Crystals that contain titanium, calculated basal-plane Drude plasma energy, Fermi velocity and volume per atom

Each row gives basal-plane Drude plasma energy, Fermi velocity and volume per atom for one of 15 crystals that contain titanium. The values come from PBEsol calculations in Quantum ESPRESSO.

| crystal | basal-plane Drude plasma energy (eV) | mean Fermi velocity (×10⁵ m/s) | volume per atom (Å³) |
|---|---|---|---|
| TiWSi (P3m1) | 2.117 | 2.19 | 15.6 |
| LiTi2 (I4/mmm) | 3.530 | 2.99 | 17.8 |
| HfTiCN (P3m1) | 3.692 | 3.19 | 11.2 |
| Ti2N (CdI2 type) | 3.801 | 2.08 | 12.1 |
| ZrTiC (R3m) | 3.850 | 3.30 | 14.7 |
| HfTiC (R3m) | 4.027 | 3.27 | 14.4 |
| Ti2AlN (R3m) | 4.088 | 3.48 | 12.9 |
| TiGaRu2 (P4/mmm) | 4.441 | 3.95 | 13.6 |
| Ti2AlMo (P4/mmm) | 4.550 | 3.57 | 15.7 |
| LiTiS2 (P-3m1) | 4.557 | 3.90 | 15.2 |
| TiAgIr2 (P4/mmm) | 4.631 | 3.11 | 14.6 |
| Ti2Pd (I4/mmm) | 4.766 | 4.24 | 15.6 |
| Zr2TiAl (P4/mmm) | 4.979 | 3.36 | 19.3 |
| TiAl (P4/mmm) | 5.108 | 3.69 | 15.8 |
| TiN (rock salt) | 7.907 | 7.37 | 9.3 |

A higher Fermi velocity tends to go with a higher basal-plane Drude plasma energy. This is a tendency, not a strict rule. Compare TiGaRu2 with Zr2TiAl. The Fermi velocity is 3.95 ×10⁵ m/s for TiGaRu2 and 3.36 ×10⁵ m/s for Zr2TiAl. The basal-plane Drude plasma energy is 4.441 eV for TiGaRu2 and 4.979 eV for Zr2TiAl, so TiGaRu2 has the lower basal-plane Drude plasma energy despite its higher Fermi velocity. Ti2AlN is another exception. It has the higher Fermi velocity (3.48 ×10⁵ m/s against 3.11 ×10⁵ m/s for TiAgIr2), but its basal-plane Drude plasma energy is lower: 4.088 eV against 4.631 eV. TiN and TiWSi mark the two ends of the basal-plane Drude plasma energy range. The value is 7.907 eV for TiN and 2.117 eV for TiWSi.